# Computed values for films that contain beryllium: ionisation energy, electron affinity and band gap

This table collects the calculated ionisation energy, electron affinity and band gap of 7 films that contain beryllium. All values come from PBEsol calculations carried out in GPAW. Each structure had first been relaxed with r2SCAN.

```
crystal,crystal structure,film,ionisation energy (eV),electron affinity (eV),band gap (eV)
Zn2BeSe2S(11-20),P3m1,9.5 Å,5.8,3.4,2.360
BeSiAs2(110),I-42d,11.3 Å,5.1,4.6,0.489
Zn2BeS3(11-20),P3m1,3.7 Å,6.4,2.8,3.615
BeCd4Te3Se2(010),Cm,8.6 Å,5.5,3.9,1.615
Zn2BeTeS2(010),Imm2,5.9 Å,4.9,3.8,1.102
ZnBeCdSe3(11-20),P3m1,5.9 Å,5.8,3.8,2.059
BeF2(0001),P3_121,8.7 Å,8.9,2.0,6.903
```

The values of ionisation energy span the interval between Zn2BeTeS2(010), with 4.9 eV, and BeF2(0001), with 8.9 eV. Crystals with a higher ionisation energy tend to have a larger band gap as well. Compare BeSiAs2(110) with Zn2BeTeS2(010): the ionisation energy is 5.1 eV for BeSiAs2(110) and 4.9 eV for Zn2BeTeS2(010), so higher for BeSiAs2(110), whereas the band gap of BeSiAs2(110), 0.489 eV, is smaller than that of Zn2BeTeS2(010), 1.102 eV.